# Crystals that contain iridium and their mean nearest-neighbour distance and formation energy

Here are 11 crystals that contain iridium. The columns show mean nearest-neighbour distance and formation energy. These are calculated values. The method is PBEsol, and the program is VASP. The atomic mass values are not results of the calculations. They follow from the composition in the formula.

| crystal | mean atomic mass (u) | mean nearest-neighbour distance (Å) | formation energy (eV/atom) |
|---|---|---|---|
| SrCa2IrO6 (Fm-3m) | 45.6 | 2.15 | -1.88 |
| Ca2IrSnO6 (P4/mmm) | 48.7 | 2.13 | -1.84 |
| SrCaHfIrO6 (I-4) | 59.4 | 2.10 | -2.60 |
| Ba2SrIrO6 (Fm-3m) | 65.0 | 2.18 | -2.13 |
| Ni2PdIrSi4 (Pm) | 66.0 | 2.34 | -0.63 |
| Co5IrWMo (Amm2) | 95.8 | 2.49 | -0.15 |
| Ni2Ir2SiGe (P4mm) | 100.4 | 2.35 | -0.36 |
| NbCo2Ir (P4/mmm) | 100.7 | 2.61 | -0.36 |
| Ir8Si7Ge (R3) | 112.9 | 2.47 | -0.59 |
| CaZrIr6Si4 (P6/mmm) | 116.4 | 2.53 | -0.76 |
| TaIr2Mo (P4/mmm) | 165.3 | 2.74 | -0.45 |

The top value of the formation energy belongs to Co5IrWMo: -0.15 eV/atom. The bottom value belongs to SrCaHfIrO6: -2.60 eV/atom. Compare the formation energy with the mean nearest-neighbour distance. Crystals with a higher formation energy mostly have a larger mean nearest-neighbour distance too. This is a tendency, not a rule. An exception is Co5IrWMo compared with TaIr2Mo. Its formation energy is higher: -0.15 eV/atom versus -0.45 eV/atom. Its mean nearest-neighbour distance is smaller: 2.49 Å versus 2.74 Å. The same kind of exception appears with Ni2Ir2SiGe and CaZrIr6Si4. Ni2Ir2SiGe has the higher formation energy of the two. It has -0.36 eV/atom, and CaZrIr6Si4 has -0.76 eV/atom. The mean nearest-neighbour distance of Ni2Ir2SiGe is nonetheless smaller. Ni2Ir2SiGe has 2.35 Å, and CaZrIr6Si4 has 2.53 Å. Consider the crystals that contain oxygen. There are 4 of them. On average their formation energy is -2.11 eV/atom, against -0.47 eV/atom for the others.